**Table of distance to the site's neighbours and maximum gap near the Fermi level: point defects in crystals that contain aluminium**

Calculated with PBE in Quantum ESPRESSO 7.5, the distance to the site's neighbours and maximum gap near the Fermi level of 13 point defects in crystals that contain aluminium are collected in the table below.

```
crystal	crystal structure	defect	mean distance to neighbours (Å)	max. gap near the Fermi level (eV)
Al4GeO8	C2/m	25% Zn	1.93	3.01
AlAgO2	R-3m	Ge-doped, cell of 28 atoms	1.94	1.00
ScAlO3	R3c	25% Co	1.96	1.88
Al5GaN6	P3m1	5.56% C	1.97	2.97
GaAl3N4	Pm	O-doped, cell of 32 atoms	2.03	2.33
La2YAlO6	R-3	16.7% N	2.03	2.74
AlGaIn2O6	R3	Zr-doped, cell of 40 atoms	2.11	1.81
AlInCu2O4	P-3m1	Zn-doped, cell of 32 atoms	2.17	0.62
Mg2AlGa3O8	Cm	12.5% F	2.19	1.78
YSc2AlN4	C2/m	25% Zr, +1% biaxial strain in the (100) plane	2.27	0.38
AlP	wurtzite	12.5% S	2.45	1.74
AlInS3	R-3	25% Cd	2.72	1.32
AlAs	wurtzite	25% Pb	2.83	0.55
```

Of all entries, AlAs with 25% Pb reaches the largest distance to the site's neighbours (2.83 Å) and Al4GeO8 with 25% Zn the smallest (1.93 Å). Where the maximum gap near the Fermi level is larger, the distance to the site's neighbours is usually smaller. The tendency fails for Zr-doped AlGaIn2O6 and Ge-doped AlAgO2. Although Zr-doped AlGaIn2O6 has the larger maximum gap near the Fermi level, 1.81 eV against 1.00 eV, its distance to the site's neighbours of 2.11 Å is larger than the 1.94 Å of Ge-doped AlAgO2. Of the crystals listed, 7 contain oxygen. Their mean distance to the site's neighbours is 2.05 Å, while that of the others is 2.38 Å.